# A comparison of effective electron mass and band gap in crystals of three elements

Calculations with AM05 in SIESTA provided the effective electron mass and band gap of 6 crystals of three elements, which are presented in the following table. The crystal structures used in these calculations had previously been relaxed with PBE+D3(BJ). Unlike the other columns, the mean atomic mass is not a result of the calculations but is obtained from the formula of each crystal.

| crystal | structure | electron mass (mₑ) | mean atomic mass (u) | band gap (eV) |
|---|---|---|---|---|
| Bi3SbI12 | R3 | 0.614 | 142 | 2.2 |
| BiSb3I12 | R3 | 0.761 | 131 | 2.1 |
| GaInS2 | P-6m2 | 0.157 | 62 | 1.0 |
| ZnSn5O6 | P4mm | 0.346 | 63 | 0.5 |
| ZrPI | P3m1 | 0.673 | 83 | 1.4 |
| BiSbI6 | R-3 | 0.557 | 137 | 2.1 |

Of all entries, Bi3SbI12 has the largest band gap and ZnSn5O6 the smallest band gap, at 2.2 eV and 0.5 eV respectively. Crystals with a higher mean atomic mass tend to have a larger band gap as well, although the trend is not without exceptions. ZnSn5O6 and GaInS2 go against this tendency. ZnSn5O6 has the higher mean atomic mass of the two (63 u against 62 u). Yet its band gap is smaller: 0.5 eV against 1.0 eV.